We calculated the density and mean nearest-neighbour distance of 7 crystals that contain terbium with SevenNet-l3i5, using SevenNet, and collected the results in the table. The formula alone determines the mean atomic mass, so that column is not a result of the calculations.

| crystal | structure | density (g/cm³) | mean nearest-neighbour distance (Å) | mean atomic mass (u) |
|---|---|---|---|---|
| TbTe | WC type | 8.0 | 3.129 | 143.3 |
| TbTe | rock salt | 8.1 | 3.090 | 143.3 |
| TbInAu2 | Heusler | 12.8 | 3.040 | 166.9 |
| TbAs | rock salt | 7.7 | 2.927 | 116.9 |
| TbP | rock salt | 6.8 | 2.848 | 95.0 |
| TbCuAs2 | P4/nmm | 8.2 | 2.686 | 93.1 |
| BaSrTbTaO6 | F-43m | 7.1 | 2.230 | 66.1 |

- TbTe (WC type) has the largest mean nearest-neighbour distance, 3.129 Å, and BaSrTbTaO6 the smallest, 2.230 Å.
- Compare the mean nearest-neighbour distance and mean atomic mass columns: a larger mean nearest-neighbour distance tends to go with a higher mean atomic mass.
- Not every pair follows this. For TbTe (WC type) and TbInAu2 the mean nearest-neighbour distance is 3.129 Å and 3.040 Å, and the mean atomic mass is 143.3 u and 166.9 u, so TbTe (WC type) has the larger mean nearest-neighbour distance but the lower mean atomic mass.